### Calculated band gap, mean nearest-neighbour distance and density of crystals of space group Pnma that contain carbon

This step of the workflow collects the band gap, mean nearest-neighbour distance and density of 9 crystals of space group Pnma that contain carbon, each calculated with PBE using VASP 6.6.1. With PBE, calculated band gaps tend to be smaller than the measured values.

\begin{tabular}{lrrr}
\hline
crystal & band gap (eV) & mean nearest-neighbour distance (Å) & density (g/cm³) \\
\hline
CaCO3 & 4.715 & 1.5147 & 2.575 \\
MgCO3 & 4.532 & 1.4567 & 2.820 \\
BaCO3 & 4.314 & 1.5779 & 3.760 \\
CdCO3 & 2.553 & 1.5043 & 4.611 \\
Fe3C & 0.000 & 1.9770 & 7.871 \\
HfVC & 0.000 & 2.1066 & 9.571 \\
HfCrC & 0.000 & 2.0660 & 10.099 \\
HfMoC & 0.000 & 2.1671 & 11.102 \\
HfWC & 0.000 & 2.1729 & 14.669 \\
\hline
\end{tabular}

As a general tendency, the mean nearest-neighbour distance and the density rise together: crystals whose mean nearest-neighbour distance is larger usually have a higher density. MgCO3 and CaCO3 are one counterexample. The mean nearest-neighbour distance of CaCO3 (1.5147 Å) is larger than that of MgCO3 (1.4567 Å), but the density of CaCO3 (2.575 g/cm³) is lower than that of MgCO3 (2.820 g/cm³). The mean nearest-neighbour distance ranges from 1.4567 Å for MgCO3 to 2.1729 Å for HfWC. The mean nearest-neighbour distance increases at each step of the series HfCrC 2.0660 Å, HfMoC 2.1671 Å, HfWC 2.1729 Å. In this series, one element moves down a group while the rest stay the same.